### Summary of density and volume per atom for crystals of space group C2/c that contain selenium

The table lists the density and volume per atom of 10 crystals of space group C2/c that contain selenium, calculated with PET-MAD-S 1.6 in UPET. Mean atomic masses are given for reference and were obtained from the formulae, not from the calculations.

```
crystal    mean atomic mass (u)  density (g/cm³)  volume per atom (Å³)
Mg2SeS                     39.9             3.47                19.094
SrSe2C2N2                  42.5             3.40                20.763
CdSe2O5                    43.8             4.78                15.213
LiNbSe3                    67.4             5.10                21.916
K2Sn2Se5                   78.9             4.29                30.541
Ge3TeSe2                   83.9             5.81                23.986
SbSe2                      93.2             5.39                28.747
BaSe2                      98.4             4.85                33.669
Sn3TeSe2                  106.9             6.08                29.190
Pb3TeSe2                  151.2             7.97                31.485
```

On the whole, the volume per atom is larger where the mean atomic mass is higher, although the tendency is not strict. The tendency does not hold for SbSe2 compared with K2Sn2Se5. With mean atomic mass values of 93.2 u and 78.9 u, their volumes per atom are 28.747 Å³ and 30.541 Å³, so the volume per atom of SbSe2 is smaller. With one element moved down its group and the rest kept, the volume per atom grows step by step (Ge3TeSe2 23.986 Å³, Sn3TeSe2 29.190 Å³, Pb3TeSe2 31.485 Å³).